9 crystals of space group Cm that contain phosphorus were calculated with r2SCAN in VASP. The table gives their minimum direct gap, formation energy and mean nearest-neighbour distance. The mean atomic mass is not a calculated result. It follows from the formula.

```
crystal        mean atomic mass (u)  minimum direct gap (eV)  formation energy (eV/atom)  mean nearest-neighbour distance (Å)
GaIn4BP6                         60                     0.73                     −0.2225                                2.338
KPH2SeO3                         25                     4.64                     −1.6060                                1.525
AlGaPN                           35                     0.50                     −0.6834                                2.054
Al2GaInSbAsP2                    62                     0.34                     −0.3945                                2.467
AlGaIn2AsP3                      62                     1.29                     −0.4672                                2.438
Al2In2BP5                        45                     1.15                     −0.3819                                2.254
Al4PN3                           23                     0.90                     −1.1504                                1.956
Ga6SbAs2P3                       65                     0.77                     −0.4148                                2.399
AlGaIn4P6                        62                     1.43                     −0.4369                                2.468
```

AlGaIn4P6 has the largest mean nearest-neighbour distance in the table, 2.468 Å, and KPH2SeO3 the smallest, 1.525 Å. Crystals with a higher mean atomic mass mostly have a larger mean nearest-neighbour distance as well. Compare Ga6SbAs2P3 with Al2GaInSbAsP2: mean atomic mass 65 u and 62 u, mean nearest-neighbour distance 2.399 Å and 2.467 Å. Here the higher mean atomic mass comes with the smaller mean nearest-neighbour distance.